Overview of the calculated minimum direct gaps of crystals that contain tellurium

Listed below are the minimum direct gaps of 12 crystals that contain tellurium, as calculated with HSE03 in VASP 6.6.1. The calculations were carried out on structures that had already been relaxed with PBE. The mean atomic mass is not a result of the calculations but follows directly from the chemical formula.

\begin{tabular}{lrr}
\hline
crystal & minimum direct gap (eV) & mean atomic mass (u) \\
\hline
SnPb2TeS2 (P3m1) & 0.60 & 121 \\
Cd3Te2Se (Imm2) & 1.09 & 112 \\
GeSnTe2 (R-3m) & 0.43 & 112 \\
GeSn2Te2Se (P-3m1) & 0.22 & 107 \\
Cd4PTe2Br (Pmm2) & 0.88 & 102 \\
Zn3CdTe3S (Pmm2) & 1.24 & 90 \\
Sc2GeTe3Se (Imm2) & 0.87 & 89 \\
Mg3CdTe3S (Pmm2) & 2.06 & 75 \\
BaTiTe2H2 (Pmm2) & 0.53 & 74 \\
K5NaTe3 (P-62m) & 1.62 & 67 \\
Mg3TeSeS (P3m1) & 2.06 & 52 \\
ZnTeO4 (Pnma) & 2.48 & 43 \\
\hline
\end{tabular}

The minimum direct gap is largest for ZnTeO4 (2.48 eV) and smallest for GeSn2Te2Se (0.22 eV). Across the table, a higher mean atomic mass mostly coincides with a smaller minimum direct gap. The tendency does not hold for Cd3Te2Se and BaTiTe2H2. With a mean atomic mass of 112 u, Cd3Te2Se exceeds BaTiTe2H2 (74 u), but its minimum direct gap, 1.09 eV, is larger than that of BaTiTe2H2, 0.53 eV.